This entry collects band gap, density and lattice parameter a for 9 crystals of space group P-4m2 that contain selenium. None of the values is measured: I calculated all of them in the unnamed plane-wave code with r2SCAN.

```
crystal      band gap (eV)  density (g/cm³)   a (Å)
MgMnSe2              2.912             3.84  4.1698
Zr2HfTiSe8           0.327             6.15  4.5819
Ga3AuAs2Se2          0.000             6.24  4.0094
Zr3HfSe8             0.725             6.24  4.6254
Zn4Te3Se             1.615             5.55  4.2538
Hg4Te3Se             0.000             7.72  4.5905
Hf2SiGeSe2           0.000             9.21  3.6426
ZrTiSe4              0.241             5.52  4.5460
HgPbSe2              0.382             6.80  4.5652
```

Knowing the lattice parameter a of a crystal in this table tells little about its band gap. I find the largest lattice parameter a for Zr3HfSe8 and the smallest for Hf2SiGeSe2, at 4.6254 Å and 3.6426 Å respectively. Whether all of these crystals can actually be made is not something such calculations reveal, and some exist only on paper.